Calculated values of the electron affinity, band gap and ionisation energy are reported here for 10 films with (10-10) faces that contain sulfur. All calculations used HSE06@PBE as implemented in GPAW 26.7.0. The crystal structures had been relaxed beforehand with PBE.

```
crystal,crystal structure,film,electron affinity (eV),band gap (eV),ionisation energy (eV)
ZnS(10-10),P6_3mc,10.0 Å,3.634,3.04,6.68
AlInS3(10-10),R-3,3.7 Å,4.155,2.97,7.12
Zn2SeS(10-10),P6_3mc,6.8 Å,3.606,2.76,6.36
Zn3SeS2(10-10),–,"10 Å, Se at the surface",3.479,2.76,6.24
Zn3S2O(10-10),–,"10 Å, O at the surface",3.799,2.75,6.55
CdS(10-10),wurtzite,14.6 Å,4.407,2.20,6.60
Zn4TeS3(10-10),–,"13 Å, Te at the surface",3.398,1.54,4.94
NaS(10-10),P-62m,11.1 Å,3.012,1.44,4.45
MgS(10-10),P6_3mc,10.5 Å,3.673,1.36,5.04
NaNbS2(10-10),P6_3/mmc,5.9 Å,3.736,0.59,4.32
```

Among the crystals listed, ZnS(10-10) has the largest band gap (3.04 eV) and NaNbS2(10-10) the smallest (0.59 eV). The table shows a tendency for ionisation energy and band gap to increase together: where the ionisation energy is higher, the band gap is mostly larger. The tendency does not hold for CdS(10-10) and Zn3SeS2(10-10). Although CdS(10-10) has a higher ionisation energy (6.60 eV, against 6.24 eV for Zn3SeS2(10-10)), its band gap of 2.20 eV is smaller than the 2.76 eV of Zn3SeS2(10-10). For the 5 crystals that contain zinc, the band gap averages 2.57 eV. The remaining crystals average 1.71 eV.